This update covers 9 crystals that contain potassium, with the transverse speed of sound, Young's modulus and longitudinal speed of sound of each calculated with PBEsol in Quantum ESPRESSO 7.5.

| crystal | structure | transverse speed of sound (km/s) | Young's modulus (GPa) | longitudinal speed of sound (km/s) |
|---|---|---|---|---|
| KTaO2 | P6_3/mmc | 3.489 | 254.80 | 5.929 |
| K2MgF4 | I4/mmm | 3.090 | 69.92 | 5.506 |
| K2Mg2SbP | Imma | 2.453 | 41.30 | 4.185 |
| KNaCl2 | P4/mmm | 2.383 | 29.87 | 4.238 |
| K3IO | Pm-3m | 2.201 | 35.25 | 3.689 |
| K8Se3S | Pm-3m | 2.004 | 23.56 | 3.680 |
| Rb2KAuO | P4/mmm | 1.565 | 28.04 | 2.763 |
| K3Bi | P6_3/mmc | 1.434 | 16.03 | 2.552 |
| K2Pt | antifluorite | 1.339 | 20.68 | 2.529 |

As a rough rule here, the higher the longitudinal speed of sound, the higher the transverse speed of sound. A case that breaks the pattern is KNaCl2 next to K2Mg2SbP. Its longitudinal speed of sound is higher, 4.238 km/s compared with 4.185 km/s, and still its transverse speed of sound is lower, 2.383 km/s compared with 2.453 km/s. At the top end of the longitudinal speed of sound column is KTaO2 (5.929 km/s), and at the bottom end is K2Pt (2.529 km/s).